We consider 12 crystals that contain copper. Their elastic constant C33, formation energy and transverse speed of sound were computed in UPET at the PET-OMat-S level and are listed below.

```
crystal	structure	C33 (GPa)	formation energy (eV/atom)	transverse speed of sound (km/s)
Co2NiCu	R-3m	337.63	0.0733	2.99
CoNi4Cu2Pt	P3m1	308.04	0.0590	2.61
Co2Cu2N	P4/mmm	286.56	0.3585	2.85
Ta2CoCu	P4/mmm	256.26	0.0042	1.71
Al5Cu5Ru2	R3	255.71	-0.1970	2.54
Al2Co2Cu	R3m	247.80	0.0084	3.03
Ga4CuIr	I422	182.05	-0.2270	1.66
Ti2CoCuSn2	P3m1	99.08	-0.2817	2.42
MnCuTeSe	R3m	96.48	-0.1549	1.92
Ba2CuAuAs2	P-6m2	76.53	-0.8226	2.02
Mg2AlCuSe4	I-42m	75.10	-0.9268	2.39
NbCu3Se3S	R3m	58.17	-0.5405	2.12
```

The formation energy reaches its maximum for Co2Cu2N and its minimum for Mg2AlCuSe4. The two values are 0.3585 eV/atom and −0.9268 eV/atom. The elastic constant C33 and the formation energy tend to rise together. Where the elastic constant C33 is higher, the formation energy is mostly higher too. Compare Ga4CuIr and MnCuTeSe. The elastic constant C33 of Ga4CuIr is higher, at 182.05 GPa against 96.48 GPa. Yet its formation energy is lower: −0.2270 eV/atom against −0.1549 eV/atom. Consider the 6 crystals that contain cobalt. Their mean formation energy is 0.0369 eV/atom. The remaining crystals average −0.4781 eV/atom.

These calculations cannot tell us whether every crystal listed can be made. Some are known only on paper.